Listed are 7 crystals of space group P6_3mc that contain gallium together with their lattice parameter c and formation energy. The values were calculated in VASP 6.6.1 with PBE+U. The mean atomic mass in the table is not a result of the calculations but follows directly from the chemical formula.

```
crystal      c (Å)  mean atomic mass (u)  formation energy (eV/atom)
Eu3Ho5Ga3Fe   7.34                128.80                       −0.22
Eu3Ho5MnGa3   7.45                128.72                       −0.18
Eu3Dy5Ga3Co   7.08                128.04                       −0.23
Gd8Ga3Co      7.09                127.18                       −0.33
Eu8Ga3Co      7.49                123.65                       −0.15
Li4Eu4GaSn3   7.81                 88.45                       −0.45
Na3Eu3GaAs4   7.50                 81.30                       −0.83
```

Taken as a whole, the data suggest that a higher mean atomic mass is usually accompanied by a smaller lattice parameter c. An exception is Eu3Ho5Ga3Fe compared with Eu3Dy5Ga3Co: its mean atomic mass is higher, 128.80 u against 128.04 u, yet its lattice parameter c, 7.34 Å, is larger than the 7.08 Å of Eu3Dy5Ga3Co. At the upper end of the lattice parameter c values stands Li4Eu4GaSn3, with 7.81 Å. At the lower end stands Eu3Dy5Ga3Co, with 7.08 Å.

Whether each of these crystals can actually be synthesized is not shown by such calculations. Some are known only as hypothetical structures.